The density, formation energy and volume per atom shown in the table for 12 crystals of three elements are not measured but computed, using PBE+D3(BJ) as implemented in VASP 6.6.1. Unlike the other columns, the mean atomic mass is not computed from the calculations. It is fixed by the formula alone.

| crystal | structure | density (g/cm³) | mean atomic mass (u) | formation energy (eV/atom) | volume per atom (Å³) |
|---|---|---|---|---|---|
| Sn2Te3Se | P3m1 | 6.573 | 117 | -0.10 | 29.4 |
| In8Se3S | P3m1 | 6.308 | 99 | -0.31 | 26.1 |
| CoRuBr6 | P-31m | 5.139 | 80 | -0.52 | 25.8 |
| GaIn3Se4 | P1 | 6.035 | 91 | -0.47 | 25.1 |
| Hf4Se3S5 | Cm | 6.783 | 93 | -1.56 | 22.7 |
| Sn2SeS3 | P-6m2 | 5.126 | 69 | -0.22 | 22.3 |
| CuBiS2 | Pnma | 6.537 | 84 | -0.36 | 21.4 |
| NbMoSe4 | P-6m2 | 6.850 | 84 | -0.75 | 20.4 |
| WMo3Se8 | Pm | 7.563 | 92 | -0.53 | 20.2 |
| Mo3SeS5 | Cm | 5.528 | 59 | -0.95 | 17.6 |
| GaAuF4 | Cmmm | 6.248 | 57 | -1.71 | 15.2 |
| GaCuO2 | Pna2_1 | 5.743 | 41 | -1.18 | 11.9 |

A general trend links the two properties, in that a larger volume per atom usually comes with a higher mean atomic mass. A counterexample is provided by CoRuBr6, whose volume per atom of 25.8 Å³ is larger than the 20.2 Å³ of WMo3Se8, while its mean atomic mass (80 u) is nevertheless lower than the 92 u of WMo3Se8. Averaged over the 3 crystals that contain gallium, the volume per atom comes to 17.4 Å³. The remaining crystals give a mean of 22.9 Å³. Of all the crystals in the table, Sn2Te3Se has the largest volume per atom, at 29.4 Å³, whereas GaCuO2 has the smallest volume per atom, at 11.9 Å³.